Calculated densities of states near the Fermi level of crystals of four elements

Below are 9 crystals of four elements with their densities of states near the Fermi level, as calculated in Quantum ESPRESSO with PBE. The crystal structures had been relaxed with PBEsol before these calculations. The mean atomic mass is simply derived from the formula, so it does not depend on the calculations.

| crystal | structure | DOS within 0.2 eV of the Fermi level (states/eV per atom) | mean atomic mass (u) |
|---|---|---|---|
| HfV3CN3 | P4mm | 0.770 | 48 |
| Si4Ge4SnC | R3m | 0.120 | 53 |
| Ba2CuWO6 | Fm-3m | 0.408 | 62 |
| Zr2HfNbN4 | I-4m2 | 0.385 | 64 |
| Co2PtRuSi4 | Pm | 0.387 | 66 |
| AlCd3Ni3As | Pmm2 | 0.375 | 77 |
| HfNbWN3 | Imm2 | 0.390 | 83 |
| TiCo3Ir3Mo | P-4m2 | 0.646 | 112 |
| HgPbTeSe | R3m | 0.268 | 154 |

The density of states near the Fermi level ranges from 0.120 states/eV per atom for Si4Ge4SnC up to 0.770 states/eV per atom for HfV3CN3. The density of states near the Fermi level and the mean atomic mass show no obvious trend against each other in this set.